**Computed gap between filled and empty levels, maximum shift of a host atom and outward shift of the neighbours of selected point defects in crystals that contain selenium**

The table lists the gap between filled and empty levels, maximum shift of a host atom and outward shift of the neighbours of 8 point defects in crystals that contain selenium, calculated with PBE in VASP 6.6.1.

| crystal | crystal structure | defect | gap between filled and empty levels (eV) | max. shift of a host atom (Å) | mean outward shift of neighbours (Å) |
|---|---|---|---|---|---|
| Cd2HgSeS2 | P3m1 | Hg-on-Cd antisite (next to 4 S), cell of 24 atoms | 0.0 | 0.02 | 0.02 |
| AgBiTeSe | R3m | Te-on-Ag antisite, cell of 28 atoms | 0.0 | 0.24 | 0.15 |
| Cd3TeSeS | P3m1 | Se-on-S antisite (site 2 of 2), cell of 36 atoms | 0.0 | 0.10 | 0.09 |
| Zn3Te2Se | P3m1 | Te-on-Se antisite, cell of 24 atoms | 0.7 | 0.16 | 0.12 |
| Bi2Sb2Te3Se3 | – | Te-on-Se antisite (next to 3 Bi and 3 Sb), sheet, cell of 20 atoms | 0.8 | 0.16 | 0.08 |
| GaCuSe2 | I-42d | Cu vacancy, cell of 31 atoms | 0.0 | 0.11 | -0.10 |
| Zn5TeSeS3 | R3m | Se-on-S antisite (site 3 of 3), cell of 30 atoms | 0.3 | 0.11 | 0.09 |
| Hg4Te3Se | R3m | Te vacancy (site 3 of 3), cell of 31 atoms | 0.0 | 0.77 | 0.64 |

Among these crystals, the outward shift of the neighbours is largest for the Te vacancy in Hg4Te3Se (0.64 Å) and smallest for the Cu vacancy in GaCuSe2 (-0.10 Å). As a tendency, the outward shift of the neighbours increases with the maximum shift of a host atom, so crystals with a larger maximum shift of a host atom mostly show a larger outward shift of the neighbours. The tendency does not hold for the Te-on-Se antisite in Bi2Sb2Te3Se3 and the Se-on-S antisite in Cd3TeSeS. Although the maximum shift of a host atom of the Te-on-Se antisite in Bi2Sb2Te3Se3 is larger (0.16 Å against 0.10 Å), its outward shift of the neighbours is smaller (0.08 Å against 0.09 Å).